We calculated maximum atomic spin moment and Fermi velocity for 11 crystals of space group R-3m. The method was LDA. The program was GPAW 26.7.0. The results are listed below. The input structures had been relaxed with PBEsol. Unlike the other columns, the mean atomic mass needs no calculation. It is fixed by the formula.

```json
[
  {"crystal": "CoRu", "max. spin moment of an atom (μB)": 0.46, "mean atomic mass (u)": 80.00, "mean Fermi velocity (×10⁵ m/s)": 4.0},
  {"crystal": "CoPt", "max. spin moment of an atom (μB)": 1.82, "mean atomic mass (u)": 127.01, "mean Fermi velocity (×10⁵ m/s)": 4.0},
  {"crystal": "FePd", "max. spin moment of an atom (μB)": 2.77, "mean atomic mass (u)": 81.13, "mean Fermi velocity (×10⁵ m/s)": 3.8},
  {"crystal": "CoPd", "max. spin moment of an atom (μB)": 1.84, "mean atomic mass (u)": 82.68, "mean Fermi velocity (×10⁵ m/s)": 3.5},
  {"crystal": "NiPt", "max. spin moment of an atom (μB)": 0.74, "mean atomic mass (u)": 126.89, "mean Fermi velocity (×10⁵ m/s)": 3.2},
  {"crystal": "FeNi", "max. spin moment of an atom (μB)": 2.20, "mean atomic mass (u)": 57.27, "mean Fermi velocity (×10⁵ m/s)": 3.2},
  {"crystal": "MnFe3", "max. spin moment of an atom (μB)": 1.95, "mean atomic mass (u)": 55.62, "mean Fermi velocity (×10⁵ m/s)": 2.7},
  {"crystal": "Fe2SeO", "max. spin moment of an atom (μB)": 2.73, "mean atomic mass (u)": 51.66, "mean Fermi velocity (×10⁵ m/s)": 2.3},
  {"crystal": "FeCoS2", "max. spin moment of an atom (μB)": 2.66, "mean atomic mass (u)": 44.72, "mean Fermi velocity (×10⁵ m/s)": 2.0},
  {"crystal": "LiNiO2", "max. spin moment of an atom (μB)": 0.72, "mean atomic mass (u)": 24.41, "mean Fermi velocity (×10⁵ m/s)": 1.6},
  {"crystal": "Fe2PBr", "max. spin moment of an atom (μB)": 0.97, "mean atomic mass (u)": 55.64, "mean Fermi velocity (×10⁵ m/s)": 1.5}
]
```

Where the mean atomic mass is higher, the Fermi velocity is usually higher too. Compare NiPt with CoRu. The mean atomic mass of NiPt, 126.89 u, is higher than the 80.00 u of CoRu. The Fermi velocity of NiPt, 3.2 ×10⁵ m/s, is lower than the 4.0 ×10⁵ m/s of CoRu. This goes against the tendency. MnFe3 and Fe2PBr share almost the same mean atomic mass: 55.62 u against 55.64 u. Their Fermi velocity differs clearly: 2.7 ×10⁵ m/s against 1.5 ×10⁵ m/s.